**The volume per atom and density of crystals of space group P6_3mc**

In this section we look at 6 crystals of space group P6_3mc, whose volume per atom and density were calculated with rSCAN in GPAW and are given in the table below. Only the mean atomic mass stands apart from the calculated values, because it is determined by the formula.

| crystal | mean atomic mass (u) | volume per atom (Å³) | density (g/cm³) |
|---|---|---|---|
| SiC | 20.0 | 10.3 | 3.22 |
| MgZn2O3 | 33.8 | 11.8 | 4.78 |
| GeC | 42.3 | 11.9 | 5.90 |
| SnC | 65.4 | 15.9 | 6.81 |
| LiGaGe | 49.8 | 17.2 | 4.80 |
| LiCuSb | 64.1 | 18.1 | 5.89 |

In the table, LiCuSb has the largest volume per atom and SiC the smallest, with values of 18.1 Å³ and 10.3 Å³ respectively. We can see a general tendency here: where the volume per atom is larger, the mean atomic mass is mostly higher as well.

Looking closely, LiGaGe and SnC do not fit the pattern. The volume per atom is 17.2 Å³ for LiGaGe and 15.9 Å³ for SnC, while the mean atomic mass is 49.8 u for LiGaGe and 65.4 u for SnC, so the mean atomic mass of LiGaGe is lower. Among the crystals, 3 contain carbon. Their volume per atom averages 12.7 Å³, and that of the others averages 15.7 Å³.